# Crystals that contain molybdenum: shear modulus and elastic constant C33

We report here the shear modulus and elastic constant C33 of 12 crystals that contain molybdenum, as calculated at the PET-OMat-S level in UPET. Calculations of this kind do not show whether all of these crystals can be made, and some of them exist only on paper.

| crystal | structure | shear modulus (GPa) | C33 (GPa) |
|---|---|---|---|
| TiMo3N4 | P-6m2 | 204.75 | 682.84 |
| TiMoCN | P3m1 | 153.90 | 646.90 |
| ZrMo2N3 | P6_322 | 151.46 | 624.13 |
| Ta2MoN3 | P-6 | 144.26 | 590.83 |
| TaW5Mo2 | I4/mmm | 116.80 | 459.25 |
| HfVMoC2 | R3m | 116.36 | 404.30 |
| MoSiC2 | R3m | 66.31 | 399.22 |
| CoNiMo | P3m1 | 51.56 | 381.55 |
| MoSiGe | I4mm | 140.83 | 376.82 |
| AlMo4C3 | P6_3/mmc | 116.09 | 365.31 |
| CoMo3 | P4/mmm | 72.62 | 292.55 |
| CoNiMoSi3 | R3m | 63.35 | 260.80 |

A higher shear modulus is, on the whole, accompanied by a higher elastic constant C33. This tendency is not without exceptions. CoMo3 has a higher shear modulus than CoNiMo (72.62 GPa against 51.56 GPa), yet its elastic constant C33 is lower (292.55 GPa against 381.55 GPa). At 204.75 GPa, the shear modulus of TiMo3N4 is the highest in the set. The lowest value, 51.56 GPa, belongs to CoNiMo.